# Films that contain silicon compared by electron affinity, band gap and ionisation energy

The table lists electron affinity, band gap and ionisation energy for 6 films that contain silicon, calculated with PBE in GPAW 26.7.0. Structural relaxation was done beforehand, with PBEsol.

\begin{tabular}{lrrrrr}
\hline
crystal & crystal structure & film & electron affinity (eV) & band gap (eV) & ionisation energy (eV) \\
\hline
Si3GeSn2(010) & Imm2 & 8.3 Å, H-capped & 3.7 & 0.7 & 4.4 \\
SiGeSn(100) & Imm2 & 6.2 Å, H-capped & 3.4 & 1.2 & 4.6 \\
MgSiAs2(11-20) & – & 10 Å, As at the surface & 4.2 & 0.4 & 4.7 \\
Si3SnC4(11-20) & P3m1 & 6.4 Å & 4.2 & 0.8 & 5.1 \\
SiC(10-10) & P6\_3mc & 5.3 Å, H-capped & 2.0 & 3.2 & 5.1 \\
SiO2(100) & P4\_12\_12 & 7.6 Å & 2.3 & 5.7 & 8.0 \\
\hline
\end{tabular}

The band gap ranges from 0.4 eV for MgSiAs2(11-20) up to 5.7 eV for SiO2(100). There is a tendency for the electron affinity to be smaller in crystals whose band gap is larger. Compare Si3SnC4(11-20) with Si3GeSn2(010). With 0.8 eV, Si3SnC4(11-20) has a larger band gap than Si3GeSn2(010) (0.7 eV), and still its electron affinity of 4.2 eV is larger than that of Si3GeSn2(010), which is 3.7 eV. The 3 crystals that contain tin have a mean band gap of 0.9 eV. The others average 3.1 eV.